# Crystals of space group Cm: density and volume per atom

The table below lists the density and volume per atom of 12 crystals of space group Cm, which we calculate with rVV10 in the unnamed code. The mean atomic mass is not a calculated result. It follows from the formula.

| crystal | mean atomic mass (u) | density (g/cm³) | volume per atom (Å³) |
|---|---|---|---|
| InBiTe3 | 141.32 | 6.81 | 34.4 |
| Ta4Te5S3 | 121.50 | 7.95 | 25.4 |
| GeSnSb4Te8 | 121.37 | 6.00 | 33.6 |
| Ge3Sn2Pb3Te2Se6 | 112.87 | 6.37 | 29.4 |
| SnSb2Te2Se2 | 110.77 | 5.88 | 31.3 |
| SnPbO2 | 89.48 | 7.76 | 19.1 |
| Sn2TeSeS2 | 84.69 | 5.22 | 26.9 |
| Si2Te3S | 78.50 | 3.97 | 32.9 |
| Al2Ga4As3I3 | 78.19 | 4.43 | 29.3 |
| Zr3TiSe4S4 | 63.81 | 4.41 | 24.0 |
| ZrTiSe2S2 | 60.19 | 4.32 | 23.1 |
| V2MoO8 | 29.62 | 3.64 | 13.5 |

Of all crystals in the table, InBiTe3 has the largest volume per atom (34.4 Å³) and V2MoO8 the smallest (13.5 Å³). The table shows a tendency for mean atomic mass and volume per atom to rise together. Compare Ta4Te5S3 with Si2Te3S: Ta4Te5S3 has the higher mean atomic mass, 121.50 u against 78.50 u, while its volume per atom of 25.4 Å³ is smaller than the 32.9 Å³ of Si2Te3S. On average, the volume per atom comes to 30.6 Å³ for the 7 crystals that contain tellurium and to 21.8 Å³ for the rest.